# Results for films that contain nitrogen, band gap, electron affinity and ionisation energy

For 15 films that contain nitrogen, I calculated band gap, electron affinity and ionisation energy with PBEsol in Quantum ESPRESSO, and the table collects them. All calculations start from structures already relaxed with PBE.

| crystal | crystal structure | film | band gap (eV) | electron affinity (eV) | ionisation energy (eV) |
|---|---|---|---|---|---|
| Sr2NF(11-20) | – | 8 Å, F at the surface | 0.60 | 1.842 | 2.44 |
| Sr4BrN2F(11-20) | – | 8 Å, Br at the surface | 0.79 | 2.051 | 2.85 |
| AlN(10-10) | wurtzite | 10.8 Å | 2.59 | 3.124 | 5.71 |
| LiNO2(110) | Imm2 | 13.9 Å | 2.01 | 4.234 | 6.25 |
| BN(110) | zinc blende | 16.6 Å | 2.43 | 4.303 | 6.74 |
| AlGaAsN(11-20) | P3m1 | 3.6 Å | 2.14 | 3.371 | 5.51 |
| Ge15P2N18(0001) | – | 8 Å, P at the surface | 0.94 | 4.834 | 5.77 |
| Si3N4(0001) | P6_3/m | 5.9 Å | 2.25 | 3.953 | 6.20 |
| ScB2N3(110) | C2/m | 7.6 Å | 2.14 | 2.852 | 5.00 |
| MgSiN2(110) | I-42d | 9.8 Å | 2.57 | 2.792 | 5.36 |
| B2PN(11-20) | R3m | 5.8 Å | 1.12 | 4.275 | 5.40 |
| Ge15As2N18(0001) | – | 8 Å, As at the surface | 0.89 | 4.666 | 5.55 |
| ScInN2(11-20) | R-3m | 9.9 Å | 0.38 | 3.941 | 4.33 |
| Y3Sc2InN6(010) | – | 7 Å, Y at the surface | 0.72 | 2.651 | 3.37 |
| Sr4N2ClF(11-20) | – | 8 Å, Cl at the surface | 0.77 | 1.780 | 2.55 |

There is a tendency for band gap and ionisation energy to rise together: where the band gap is larger, the ionisation energy is usually higher too. An exception shows up with MgSiN2(110), whose band gap of 2.57 eV is larger than that of LiNO2(110) (2.01 eV). Its ionisation energy, 5.36 eV, is nonetheless lower than the 6.25 eV of LiNO2(110). If you take the 3 crystals that contain fluorine, their band gap averages 0.72 eV, while the rest come to 1.68 eV.